Table of shear modulus, elastic constant C11 and minimum optical phonon frequency for crystals that contain niobium

We ran PET-MAD-S 1.6 calculations in UPET for 16 crystals that contain niobium, and the table gives their shear modulus, elastic constant C11 and minimum optical phonon frequency.

```
crystal       structure  shear modulus (GPa)  C11 (GPa)  min. optical phonon at Γ (cm⁻¹)
NbAuGeC             R3m                18.99        149                               54
Nb2Mo2P3C          P3m1               134.55        323                              110
NbPtRh2          P4/mmm               129.74        367                              114
TaNb3N4           P-6m2               182.81        488                              104
TaNbS8             P422                56.17        173                               80
TiTaNb2         Heusler                19.51        145                              127
Ti3Nb2Al11         P4mm                68.37        166                               88
Nb2W2CN3           P3m1               195.73        502                               98
Zr2HfNbN4         P-6m2               174.33        486                              106
NbZn2       cubic Laves                73.79        277                              101
ZrNbCN             P3m1               163.02        488                              174
NbAl6W           P4/mmm                87.38        216                              114
Li2NbVO6             R3                49.12        188                              172
Nb4CN3            P-3m1               186.64        517                              121
TaNb6C7           P-6m2                76.48        412                               24
Nb6CN2             P312                82.26        318                              109
```

The elastic constant C11 ranges from 145 GPa for TiTaNb2 up to 517 GPa for Nb4CN3. Crystals with a higher shear modulus mostly have a higher elastic constant C11 as well. The tendency does not hold for Nb2Mo2P3C and TaNb6C7. The shear modulus of Nb2Mo2P3C is higher, at 134.55 GPa against 76.48 GPa, but its elastic constant C11 is lower: 323 GPa against 412 GPa.